## Table of lattice parameter a and band gap for crystals of space group P1 that contain oxygen

I calculated the lattice parameter a and band gap of 16 crystals of space group P1 that contain oxygen with PBE, using CP2K 2026.2, and collected the results in the following table. Whether each of these crystals can be made was not shown by these calculations, and a few of them exist only on paper.

| crystal | a (Å) | band gap (eV) |
|---|---|---|
| Hf3WO8 | 5.0799 | 0.0 |
| Si3GeP4SeO | 6.0081 | 0.9 |
| Si2GePbN4O2 | 5.1821 | 1.6 |
| Si2As3PO14 | 4.5292 | 2.2 |
| SiGeSn2O8 | 5.0876 | 2.6 |
| ZrTiSi2N4O2 | 5.3009 | 2.7 |
| CaAlGa3O7 | 5.6543 | 2.7 |
| Hf2TiGeO8 | 4.9321 | 3.0 |
| Zr2HfTiO8 | 5.1057 | 3.1 |
| Ba3GeSnB6O16 | 5.2093 | 3.2 |
| Si2AsP3O14 | 4.4072 | 3.3 |
| ZrHf2SnO8 | 5.1277 | 3.4 |
| Li2Al2SiGe3O12 | 5.4478 | 3.5 |
| HfSi2GeO8 | 4.9559 | 3.8 |
| NaLi7HfO6 | 5.5037 | 4.7 |
| SiO2 | 4.9524 | 6.2 |

Si3GeP4SeO came out with the largest lattice parameter a, 6.0081 Å, and Si2AsP3O14 with the smallest lattice parameter a, 4.4072 Å. I looked for a link between lattice parameter a and band gap but found none that was clear in these data.